Calculated minimum direct gaps for crystals of space group Cmcm

The table below gives the minimum direct gaps of 9 crystals of space group Cmcm, calculated with LDA in GPAW 26.7.0. The structures used here had already been relaxed with another method, r2SCAN. Do not confuse the mean atomic mass with the calculated values. It is taken from the formula.

```
crystal  mean atomic mass (u)  minimum direct gap (eV)
Al2SiO5                  20.3                    5.712
Na2SeO4                  27.0                    3.542
NaSbO3                   38.5                    1.104
Cu2O                     47.7                    1.026
BiPO4                    50.7                    3.920
BiPS4                    61.4                    1.215
BaZnSO                   62.7                    2.169
BiPSe4                   92.6                    0.156
Ag2Se                    98.2                    0.459
```

The minimum direct gap runs from 0.156 eV for BiPSe4 up to 5.712 eV for Al2SiO5. Compare mean atomic mass and minimum direct gap and you find that the higher the mean atomic mass, the smaller the minimum direct gap, in most but not all cases. A counterexample is BaZnSO, which has a higher mean atomic mass than Cu2O (62.7 u against 47.7 u) and still a minimum direct gap that is larger (2.169 eV against 1.026 eV).